Calculated minimum direct gaps for crystals of space group Pca2_1 that contain oxygen

This table holds calculated minimum direct gaps for 6 crystals of space group Pca2_1 that contain oxygen. The method was HSE06@PBE, and the program GPAW 26.7.0. The structures used were those relaxed previously with PBEsol, a separate method. The column for mean atomic mass is obtained from the formula of each crystal and not from the calculations.

| crystal | minimum direct gap (eV) | mean atomic mass (u) |
|---|---|---|
| HfO2 | 6.6 | 70 |
| ZrO2 | 6.1 | 41 |
| LiSnNO | 2.8 | 39 |
| NaGeNO | 4.4 | 31 |
| LiGeNO | 5.0 | 27 |
| LiSiNO | 7.1 | 16 |

The largest minimum direct gap in the table is that of LiSiNO, at 7.1 eV, and the smallest is that of LiSnNO, at 2.8 eV. A plot of the minimum direct gap against the mean atomic mass for these crystals would show no clear trend. The minimum direct gap drops at each step of the series LiSiNO 7.1 eV, LiGeNO 5.0 eV, LiSnNO 2.8 eV, in which one element descends its group.

The calculations do not establish that every one of these crystals can be produced. Some of them exist only on paper.